The following table contains the density of states near the Fermi level, basal-plane lattice thermal conductivity at 300 K and minimum optical phonon frequency of 8 crystals of four elements. All values are calculated, using PBEsol in the unnamed code.

\begin{tabular}{lrrr}
\hline
crystal & DOS within 0.2 eV of the Fermi level (states/eV per atom) & basal-plane lattice thermal conductivity at 300 K (W/(m K)) & min. optical phonon at Γ (cm⁻¹) \\
\hline
Cu2AgSbSe4 (I-42m) & 0.2 & 1.8 & 33.2 \\
Ga2InSb2P (P3m1) & 0.1 & 6.7 & 32.1 \\
Ga3SbAsP (P3m1) & 0.0 & 20.4 & 45.4 \\
ZnCu2PbS4 (I-4) & 0.3 & 7.2 & 71.2 \\
ZnCu2PbSe4 (I-4) & 0.3 & 5.0 & 55.7 \\
Ga3InSb2As2 (P3m1) & 0.0 & 15.4 & 35.5 \\
Cu2ZnSnS4 (P-42m) & 0.1 & 13.6 & 68.7 \\
Cu2AgAsSe4 (I-42m) & 0.2 & 1.6 & 27.1 \\
\hline
\end{tabular}

Crystals with a higher basal-plane lattice thermal conductivity at 300 K tend to have a lower density of states near the Fermi level. ZnCu2PbS4 and Cu2AgSbSe4 run against this tendency. ZnCu2PbS4 has the higher basal-plane lattice thermal conductivity at 300 K of the two (7.2 W/(m K) against 1.8 W/(m K)), yet its density of states near the Fermi level is higher (0.3 states/eV per atom against 0.2 states/eV per atom).